## Computed maximum shift of a host atom, outward shift of the neighbours and gap between filled and empty levels for point defects in crystals that contain nitrogen

Calculated values of maximum shift of a host atom, outward shift of the neighbours and gap between filled and empty levels for 8 point defects in crystals that contain nitrogen are collected in the table. All calculations used r2SCAN and were run in the unnamed plane-wave code.

| crystal | crystal structure | defect | max. shift of a host atom (Å) | mean outward shift of neighbours (Å) | gap between filled and empty levels (eV) |
|---|---|---|---|---|---|
| Sc3InN4 | I4/mmm | N vacancy (next to 1 In and 5 Sc), cell of 39 atoms | 0.317 | 0.06 | 0.00 |
| Sc3AlN4 | Cmmm | N vacancy (next to 1 Al and 5 Sc), cell of 31 atoms | 0.137 | 0.07 | 0.00 |
| GaAlN2 | P3m1 | Al vacancy (site 1 of 3), cell of 47 atoms | 0.280 | 0.23 | 0.37 |
| ScInN2 | Cm | N vacancy (site 3 of 6), cell of 35 atoms | 0.179 | −0.07 | 0.40 |
| BN | wurtzite | N vacancy, cell of 47 atoms | 0.108 | 0.02 | 0.77 |
| YSc4N5 | C2/m | Sc vacancy (site 2 of 2), cell of 49 atoms | 0.220 | 0.17 | 0.00 |
| ScAlN2 | C2/m | N vacancy (next to 2 Al and 4 Sc), cell of 23 atoms | 0.117 | 0.04 | 0.00 |
| Sc2AlIn2N5 | R3m | Al-on-Sc antisite (site 2 of 2), cell of 40 atoms | 0.080 | −0.08 | 1.99 |

Crystals with a larger outward shift of the neighbours tend to have a smaller gap between filled and empty levels. The trend does not hold for the Al vacancy in GaAlN2 relative to the N vacancy in Sc3InN4. The outward shift of the neighbours is larger for the Al vacancy in GaAlN2 (0.23 Å) than for the N vacancy in Sc3InN4 (0.06 Å), while the gap between filled and empty levels is larger for the Al vacancy in GaAlN2 (0.37 eV) than for the N vacancy in Sc3InN4 (0.00 eV).